### Calculated electron affinity, minimum direct gap and ionisation energy of films with (110) faces

The table lists the electron affinity, minimum direct gap and ionisation energy of 7 films with (110) faces, calculated with vdW-DF in SIESTA. All values refer to crystal structures that had been relaxed with PBE in an earlier step.

```json
[
  {"crystal": "SiC(110)", "crystal structure": "zinc blende", "film": "4.6 Å, H-capped", "electron affinity (eV)": 2.45, "minimum direct gap (eV)": 3.20, "ionisation energy (eV)": 5.53},
  {"crystal": "Li3As(110)", "crystal structure": "Fm-3m", "film": "15.2 Å", "electron affinity (eV)": 2.60, "minimum direct gap (eV)": 1.25, "ionisation energy (eV)": 3.86},
  {"crystal": "Ba2CaMoO6(110)", "crystal structure": "Fm-3m", "film": "12.0 Å", "electron affinity (eV)": 2.79, "minimum direct gap (eV)": 2.14, "ionisation energy (eV)": 4.80},
  {"crystal": "AgGaS2(110)", "crystal structure": "I-42d", "film": "8.2 Å", "electron affinity (eV)": 4.19, "minimum direct gap (eV)": 1.83, "ionisation energy (eV)": 5.95},
  {"crystal": "GaN(110)", "crystal structure": "zinc blende", "film": "6.4 Å", "electron affinity (eV)": 4.25, "minimum direct gap (eV)": 1.76, "ionisation energy (eV)": 5.83},
  {"crystal": "V2Cd2O7(110)", "crystal structure": "C2/m", "film": "11.1 Å", "electron affinity (eV)": 4.59, "minimum direct gap (eV)": 2.68, "ionisation energy (eV)": 7.23},
  {"crystal": "BiVO4(110)", "crystal structure": "I4_1/amd", "film": "7.8 Å", "electron affinity (eV)": 5.23, "minimum direct gap (eV)": 2.19, "ionisation energy (eV)": 7.42}
]
```

Ionisation energy and electron affinity are positively correlated in this set: crystals whose ionisation energy is higher mostly have a larger electron affinity. The trend does not hold for SiC(110) and Li3As(110). Although the ionisation energy of SiC(110), 5.53 eV, is higher than that of Li3As(110), 3.86 eV, the electron affinity of SiC(110) (2.45 eV) is smaller than that of Li3As(110) (2.60 eV). The highest ionisation energy in the table belongs to BiVO4(110) (7.42 eV), the lowest ionisation energy to Li3As(110) (3.86 eV). The mean ionisation energy is 6.48 eV for the 3 crystals that contain oxygen and 5.29 eV for all other crystals in the table.